Volume per atom and bulk modulus across crystals that contain indium

What we had here were 11 crystals that contain indium, and for each of them we calculated the volume per atom and bulk modulus with MACE-MPA-0+D3(BJ), using MACE.

| crystal | structure | volume per atom (Å³) | bulk modulus (GPa) |
|---|---|---|---|
| InAgSe2 | P-4m2 | 27.8 | 47 |
| InSbSe3 | R3m | 25.5 | 38 |
| Al3In3Sb5As | Pmm2 | 30.5 | 54 |
| LiInSn2O6 | Pmm2 | 13.9 | 94 |
| YSc2In2N5 | Immm | 12.4 | 184 |
| GaIn5As3P3 | Pm | 26.3 | 66 |
| GaInCdO4 | Imma | 12.9 | 139 |
| Sc2Al2InN5 | I4/mmm | 10.6 | 214 |
| YSc2In3N6 | C2/m | 12.5 | 186 |
| Al2In3As5 | Cm | 26.0 | 66 |
| Al2InSbAs2 | Cm | 26.3 | 66 |

There was a rough trend the other way round: a larger volume per atom tended to come with a lower bulk modulus. GaIn5As3P3 and InSbSe3 were among the cases that broke the trend. With 26.3 Å³, GaIn5As3P3 had a volume per atom that was larger than the 25.5 Å³ of InSbSe3, and still its bulk modulus of 66 GPa was higher than the 38 GPa of InSbSe3. Looking down the volume per atom column, Al3In3Sb5As came out on top with 30.5 Å³, while Sc2Al2InN5 was at the other end with 10.6 Å³. The 3 crystals that contain scandium had a mean volume per atom of 11.8 Å³, compared with 23.6 Å³ for the others.